## Change in volume per atom, distance to the site's neighbours and maximum gap near the Fermi level of point defects in crystals that contain nitrogen

I ran GFN1-xTB calculations in tblite 0.8.0 for 11 point defects in crystals that contain nitrogen. The table gives their change in volume per atom, distance to the site's neighbours and maximum gap near the Fermi level.

```
crystal   crystal structure                      defect  change in volume (%)  mean distance to neighbours (Å)  max. gap near the Fermi level (eV)
GaB4P2N3                R3m  Zn-doped, cell of 40 atoms                 -0.22                            2.010                                 0.8
B3AsN2                   Cm  Be-doped, cell of 36 atoms                 -0.02                            1.617                                 1.0
B2AsN                 P-4m2  Te-doped, cell of 32 atoms                  4.18                            2.171                                 1.4
B6P5N                    Cm                     6.67% S                  0.25                            2.030                                 1.4
B3P2N                Cmc2_1   S-doped, cell of 48 atoms                  3.63                            1.888                                 1.5
Si5PbN8                R-3m   C-doped, cell of 28 atoms                  0.99                            1.992                                 1.5
B4P3N                 P-43m  Se-doped, cell of 32 atoms                  1.04                            2.037                                 1.7
Si2GeN4                  Pm  In-doped, cell of 28 atoms                  3.24                            2.100                                 3.1
BN              zinc blende   F-doped, cell of 32 atoms                  4.37                            1.818                                 4.8
SiN2                   Pa-3  Ga-doped, cell of 24 atoms                  2.66                            2.056                                 5.2
B6PN5                  P31m                       25% C                 -3.01                            1.616                                 5.8
```

The largest maximum gap near the Fermi level belongs to B6PN5 with 25% C, with 5.8 eV. The smallest belongs to Zn-doped GaB4P2N3, with 0.8 eV. Knowing the change in volume per atom of a crystal here tells you little about its maximum gap near the Fermi level.